Antimony-doped crystals: change in volume per atom, density of states near the Fermi level, substitution energy and distance to the site's neighbours

Below are 9 antimony-doped crystals. Their change in volume per atom, density of states near the Fermi level, substitution energy and distance to the site's neighbours were calculated using PBEsol as implemented in the unnamed plane-wave code.

| crystal | crystal structure | defect | change in volume (%) | DOS within 0.4 eV of the Fermi level (states/eV per atom) | substitution energy (eV) | mean distance to neighbours (Å) |
|---|---|---|---|---|---|---|
| TaSi4C5 | P3m1 | Sb-doped, cell of 40 atoms | 0.59 | 0.212 | 2.99 | 2.15 |
| ZrN | rock salt | Sb-doped, cell of 32 atoms | 1.39 | 0.307 | 6.81 | 2.30 |
| NbN | WC type | Sb-doped, cell of 36 atoms | 1.31 | 0.099 | 5.30 | 2.37 |
| FeCo | CsCl type | Sb-doped, cell of 32 atoms | 2.01 | 0.940 | 0.60 | 2.52 |
| Fe | bcc | Sb-doped, cell of 32 atoms | 2.74 | 0.900 | 0.42 | 2.53 |
| Ni3Si | Cu3Au type | Sb-doped, cell of 32 atoms | 2.53 | 0.584 | 1.67 | 2.54 |
| UOs2Si2 | I4/mmm | Sb-doped, cell of 40 atoms | 1.53 | 1.232 | 2.20 | 2.56 |
| Pd | fcc | Sb-doped, cell of 27 atoms | 1.12 | 1.484 | -2.07 | 2.76 |
| Ge2Sn3 | Cm | Sb-doped, cell of 30 atoms | 0.14 | 0.436 | 0.06 | 3.13 |

In most cases a crystal with a higher substitution energy has a lower density of states near the Fermi level. Compare Sb-doped UOs2Si2 and Sb-doped Ge2Sn3: 2.20 eV against 0.06 eV for the substitution energy, but 1.232 states/eV per atom against 0.436 states/eV per atom for the density of states near the Fermi level, so the density of states near the Fermi level of Sb-doped UOs2Si2 is higher despite its higher substitution energy. The density of states near the Fermi level ranges from 0.099 states/eV per atom for Sb-doped NbN to 1.484 states/eV per atom for Sb-doped Pd. The defects are neutral, and their energies are for atoms exchanged with the pure elements.